Table of distance to the site's neighbours and substitution energy for germanium-doped crystals

PBEsol calculations in the unnamed code give the distance to the site's neighbours and substitution energy of the 7 germanium-doped crystals listed here.

| crystal | crystal structure | defect | mean distance to neighbours (Å) | substitution energy (eV) |
|---|---|---|---|---|
| InB2N3 | P3m1 | Ge-doped, cell of 48 atoms | 1.989 | −1.994 |
| PbO2 | Pa-3 | Ge-doped, cell of 48 atoms | 1.944 | −1.800 |
| AlIn3B2Sb6 | C222 | Ge-doped, cell of 24 atoms | 2.135 | 0.189 |
| MoSi2 | I4/mmm | Ge-doped, cell of 27 atoms | 2.633 | 0.667 |
| HfNi2Si2 | I4/mmm | Ge-doped, cell of 45 atoms | 2.308 | 0.735 |
| AlAs | NiAs type | Ge-doped, cell of 48 atoms | 2.667 | 0.944 |
| ZnS | P6_3mc | Ge-doped, cell of 48 atoms | 2.433 | 4.030 |

The highest substitution energy in the table belongs to Ge-doped ZnS, 4.030 eV, the lowest to Ge-doped InB2N3, −1.994 eV. In most cases, the crystals with the larger distance to the site's neighbours also have the higher substitution energy. Against this tendency, Ge-doped InB2N3 has a larger distance to the site's neighbours than Ge-doped PbO2 (1.989 Å against 1.944 Å) and yet a lower substitution energy (−1.994 eV against −1.800 eV). The energies given are for neutral defects whose atoms come from or go to the pure elements.